The table below covers 9 crystals of space group P31m and gives the band gap, bulk modulus and formation energy of each. PBE calculations in VASP 6.6.1 supply every value. The band gaps here come from PBE, which usually gives smaller values than measurements do. These results describe crystals that may or may not be made in practice, and some of them exist only on paper.

| crystal | band gap (eV) | bulk modulus (GPa) | formation energy (eV/atom) |
|---|---|---|---|
| Si5PbC6 | 2.01 | 187.87 | 0.071 |
| Zn5BeO6 | 1.23 | 139.06 | −1.628 |
| Mg3SiSn2N6 | 0.00 | 126.38 | −0.473 |
| Li3AlGa2O6 | 1.02 | 83.90 | −2.071 |
| GaIn5P6 | 0.59 | 61.70 | −0.253 |
| Al3Ga3Sb3AsP2 | 0.17 | 58.53 | −0.273 |
| Al6Sb3As2P | 0.25 | 58.48 | −0.290 |
| Zn3Hg3Te2Se3S | 0.00 | 45.82 | −0.372 |
| In6Sb3AsP2 | 0.00 | 43.46 | −0.125 |

In most cases, a crystal whose bulk modulus is higher also has a larger band gap. Compare Mg3SiSn2N6 with Al6Sb3As2P: Mg3SiSn2N6 has a higher bulk modulus (126.38 GPa against 58.48 GPa), and still its band gap is smaller (0.00 eV against 0.25 eV). The mean bulk modulus is 55.54 GPa among the 4 crystals that contain phosphorus and 116.61 GPa among the others. The table's highest bulk modulus belongs to Si5PbC6 (187.87 GPa), its lowest to In6Sb3AsP2 (43.46 GPa).